### Band gap and effective electron mass of crystals that contain bismuth

The following table gathers 6 crystals that contain bismuth, together with their band gap and effective electron mass as calculated at the vdW-DF-C09 level in SIESTA. Before these calculations, all structures were relaxed with a different method, rev-vdW-DF2.

| crystal | structure | band gap (eV) | electron mass (mₑ) |
|---|---|---|---|
| SnBi4Te7 | P-3m1 | 0.36 | 0.11 |
| GeSnBi4Te8 | C2/m | 0.43 | 0.12 |
| TaSn2BiO6 | Pmm2 | 1.52 | 0.58 |
| Ca2TaBiO6 | Pmm2 | 1.54 | 2.03 |
| Sr2TaBiO6 | Pmm2 | 1.74 | 2.27 |
| Ba2TaBiO6 | Pmm2 | 1.84 | 1.13 |

The band gap is largest for Ba2TaBiO6, at 1.84 eV, and smallest for SnBi4Te7, at 0.36 eV. On the whole, the band gap rises along with the effective electron mass: where the effective electron mass is larger, the band gap is usually larger too. Contrary to this tendency, Ca2TaBiO6 has a larger effective electron mass than Ba2TaBiO6 (2.03 mₑ against 1.13 mₑ), while its band gap is smaller (1.54 eV against 1.84 eV). These results do not establish that every crystal listed can be made, and some of them exist only on paper.